Computed volume per atom and formation energy for crystals of space group C222 that contain germanium

The table lists the calculated volume per atom and formation energy of 8 crystals of space group C222 that contain germanium, obtained at the PBE level with VASP. The mean atomic mass in the table was not a result of the calculations. It followed directly from the chemical formula.

```
crystal      volume per atom (Å³)  formation energy (eV/atom)  mean atomic mass (u)
Ge2BiSb3Te8                  32.8                       -0.02                   124
Ge2BiSb3Se8                  27.2                       -0.18                    97
NbMo2Ge6                     15.8                       -0.18                    80
Si4Ge6SnPb                   24.8                        0.12                    73
Cr2MoGe6                     14.5                        0.04                    71
Ge2BiSb3S8                   23.8                       -0.15                    70
In3Ge2BiS8                   22.9                       -0.29                    68
HfNbGe2O8                    12.9                       -2.24                    45
```

The volume per atom ranged from 12.9 Å³ for HfNbGe2O8 to 32.8 Å³ for Ge2BiSb3Te8. Crystals with a larger volume per atom mostly had a higher mean atomic mass as well.

Not every pair followed this tendency. Ge2BiSb3S8 had the larger volume per atom (23.8 Å³ against 15.8 Å³ for NbMo2Ge6), yet its mean atomic mass was lower: 70 u against 80 u. The 3 crystals that contain antimony had a mean volume per atom of 27.9 Å³, the rest one of 18.2 Å³.